The table lists the defect formation energy and gap between filled and empty levels of 11 point defects in crystals that contain germanium, calculated with PBE in VASP 6.6.1.

| crystal | crystal structure | defect | defect formation energy (eV) | gap between filled and empty levels (eV) |
|---|---|---|---|---|
| Mg2SiGeO6 | R3 | Ge-on-Mg antisite (site 1 of 2), cell of 40 atoms | 5.3 | 2.561 |
| MgTi2GeO6 | R3 | Ge vacancy, cell of 39 atoms | -0.5 | 1.262 |
| Ge3TeSeS | Cm | Te-on-S antisite, −1.5% biaxial strain in the (11-20) plane, cell of 24 atoms | 0.4 | 0.319 |
| SiGe | Pmma | Si vacancy, cell of 31 atoms | 3.1 | 0.000 |
| Ge2Sb2Te5 | Cm | Sb-on-Ge antisite (site 1 of 2), cell of 36 atoms | 0.0 | 0.000 |
| Ge | P4_32_12 | Ge vacancy (site 2 of 2), cell of 23 atoms | 1.8 | 0.000 |
| Si11Ge | C2 | H interstitial, cell of 37 atoms | 1.5 | 0.000 |
| Ge3N4 | P6_3/m | Cu interstitial, cell of 29 atoms | 3.1 | 0.000 |
| Si2GeN4 | Imma | N vacancy (next to 2 Ge and 2 Si), cell of 27 atoms | 3.6 | 0.000 |
| Si2Ge4SnPb | I-4 | Si interstitial, cell of 33 atoms | 2.7 | 0.000 |
| Si7Ge3 | C2 | Si vacancy (site 3 of 4), cell of 39 atoms | 3.3 | 0.000 |

In this table, defect formation energy and gap between filled and empty levels show no clear relation. For the 6 crystals that contain silicon, the mean defect formation energy is 3.2 eV. For the rest it is 1.0 eV.

Each defect is neutral, and its energy is taken for atoms exchanged with the pure elements.